Crystals that contain manganese and their calculated Poisson's ratio, shear modulus and formation energy

Calculations with MACE-MPA-0 in MACE supply the Poisson's ratio, shear modulus and formation energy of 16 crystals that contain manganese, and these values make up the table below.

| crystal | Poisson's ratio | shear modulus (GPa) | formation energy (eV/atom) |
|---|---|---|---|
| Mn3Cu5Ag2 (P4/mmm) | 0.3643 | 30.98 | 0.139 |
| MnCo3 (P4/mmm) | 0.3628 | 47.08 | 0.061 |
| Mn2FeNi (P4/mmm) | 0.2896 | 63.93 | 0.029 |
| Mn2Fe2CoNiPt2 (Pc) | 0.2909 | 67.66 | 0.011 |
| Mn2Fe3CoNi4 (P4mm) | 0.2550 | 76.53 | −0.017 |
| Mn2GaTlNi4 (R-3m) | 0.3625 | 38.33 | −0.085 |
| MnAlFeAu (F-43m) | 0.3688 | 42.67 | −0.109 |
| MnFe2Ni2Pt3 (Pmmm) | 0.2909 | 89.32 | −0.192 |
| MnCo2Ni4PtB8 (Cm) | 0.3388 | 87.53 | −0.231 |
| TiMnBiAs (P3m1) | 0.2450 | 41.89 | −0.258 |
| MnFe2CoB2 (Fmm2) | 0.1706 | 147.03 | −0.314 |
| Mn2GaCo4Si (R-3m) | 0.2698 | 101.13 | −0.355 |
| MnZnPd4 (P2_1/m) | 0.3502 | 45.67 | −0.360 |
| MnZn2Al2Ni3 (P4mm) | 0.3257 | 53.82 | −0.372 |
| VMn3Al2B4 (Cm) | 0.2389 | 141.74 | −0.528 |
| Mn2CoNiP2 (Pmn2_1) | 0.2178 | 90.42 | −0.638 |

In most cases, the crystals whose shear modulus is higher are those whose Poisson's ratio is lower. One exception is MnCo2Ni4PtB8. Its shear modulus of 87.53 GPa exceeds the 41.89 GPa of TiMnBiAs, while its Poisson's ratio, at 0.3388, is higher than that of TiMnBiAs, at 0.2450. Averaged over the 3 crystals that contain boron, the Poisson's ratio is 0.2494. For the remaining crystals the mean is 0.3072. It should be borne in mind that calculations of this kind do not show whether all of these crystals can be made. Some of them exist only on paper.